Below are minimum direct gaps of 14 crystals of space group P3m1. None of the values is measured. They were computed in GPAW with TASK. Before these calculations, each structure was relaxed with PBEsol. The mean atomic mass is not a calculated result. It follows from the formula.

```
crystal   mean atomic mass (u)  minimum direct gap (eV)
Si5Sn                       43                    1.130
Sc2GaN3                     34                    3.652
Zn2TeSe                     84                    1.878
MgZn2Se3                    65                    3.177
MgZnSe2                     62                    3.433
Cd3HgTe4                   131                    1.004
MgZn2S3                     42                    4.088
BaAlGeH                     59                    1.848
Hg2SeS                     128                    0.174
Si5Ge                       36                    2.248
NaLiS2                      24                    2.099
YAl7N8                      24                    3.678
ZnHgSe2                    106                    1.011
MgZnO2                      30                    3.351
```

Sorting by minimum direct gap roughly reverses the order by mean atomic mass. The crystals with a larger minimum direct gap mostly show a lower mean atomic mass. Not every pair fits. For MgZn2S3, the minimum direct gap is 4.088 eV, larger than the 2.099 eV of NaLiS2. Its mean atomic mass of 42 u is higher than the 24 u of NaLiS2. The tendency also breaks for MgZn2Se3 and Si5Sn. MgZn2Se3 leads in minimum direct gap with 3.177 eV to 1.130 eV. Its mean atomic mass of 65 u is nonetheless higher than the 43 u found for Si5Sn. Mean minimum direct gap: 0.730 eV for the 3 crystals that contain mercury, 2.780 eV for all others. The minimum direct gap spans from 0.174 eV for Hg2SeS to 4.088 eV for MgZn2S3.